This table lists the formation energy, density and mean nearest-neighbour distance of 8 crystals of space group Pna2_1, calculated with SevenNet-0 in SevenNet.

```
crystal  formation energy (eV/atom)  density (g/cm³)  mean nearest-neighbour distance (Å)
Li3CuF6                      −2.305            3.169                               1.9290
MgSiN2                       −1.222            3.077                               1.8361
LiGaS2                       −1.027            2.841                               2.3321
InCuO2                       −0.948            4.980                               1.9063
CO2                          −0.900            3.166                               1.3843
ZnSiN2                       −0.834            4.762                               1.8308
ZnGeN2                       −0.243            5.870                               1.9191
ZnSnN2                       −0.009            6.272                               2.0798
```

Of the crystals listed, ZnSnN2 has the highest formation energy (−0.009 eV/atom) and Li3CuF6 the lowest (−2.305 eV/atom). Across the table, the formation energy mostly rises with the density, though not in every case. One case that departs from this is Li3CuF6, whose density of 3.169 g/cm³ exceeds the 2.841 g/cm³ of LiGaS2, while its formation energy of −2.305 eV/atom is lower than the −1.027 eV/atom of LiGaS2. Although their density is almost equal, 3.169 g/cm³ for Li3CuF6 and 3.166 g/cm³ for CO2, the formation energy differs markedly: −2.305 eV/atom against −0.900 eV/atom.